We calculated the maximum gap near the Fermi level and substitution energy of 13 germanium-doped crystals with LDA. The calculations used VASP 6.6.1. The table gives the results.

| crystal | crystal structure | defect | max. gap near the Fermi level (eV) | substitution energy (eV) |
|---|---|---|---|---|
| SiC | wurtzite | Ge-doped, cell of 36 atoms | 1.51 | 4.0 |
| ScGaIn4N6 | P3m1 | Ge-doped, cell of 36 atoms | 0.24 | −0.4 |
| GaInO3 | R3c | Ge-doped, cell of 40 atoms | 1.75 | 1.1 |
| V3Bi3N8 | Pm | Ge-doped, cell of 28 atoms | 0.40 | −1.4 |
| Al3As2P | Imm2 | Ge-doped, cell of 30 atoms | 1.05 | 2.2 |
| GaAlP2 | Cm | Ge-doped, cell of 32 atoms | 1.19 | 1.5 |
| Al4Ga2As5P | P3m1 | Ge-doped, cell of 36 atoms | 0.63 | 1.8 |
| B2PN | R3m | Ge-doped, cell of 28 atoms | 0.28 | 2.5 |
| LiAsO3 | R-3 | Ge-doped, cell of 40 atoms | 3.81 | 0.9 |
| Ag2SiTeO6 | R3 | Ge-doped, cell of 40 atoms | 0.50 | 3.0 |
| InGaZnO4 | R3m | Ge-doped, cell of 28 atoms | 1.13 | 1.7 |
| Mg2AlGa3O8 | Imm2 | Ge-doped, cell of 28 atoms | 2.59 | 2.5 |
| GaIn5P6 | Pm | Ge-doped, cell of 24 atoms | 0.31 | 1.0 |

The maximum gap near the Fermi level ranges from 0.24 eV for Ge-doped ScGaIn4N6 to 3.81 eV for Ge-doped LiAsO3. No clear trend connects the substitution energy with the maximum gap near the Fermi level in this set. On average, the maximum gap near the Fermi level is 1.96 eV for the 5 crystals that contain oxygen. For the rest, it is 0.70 eV.

All defects are neutral. Their energies refer to atoms exchanged with the pure elements.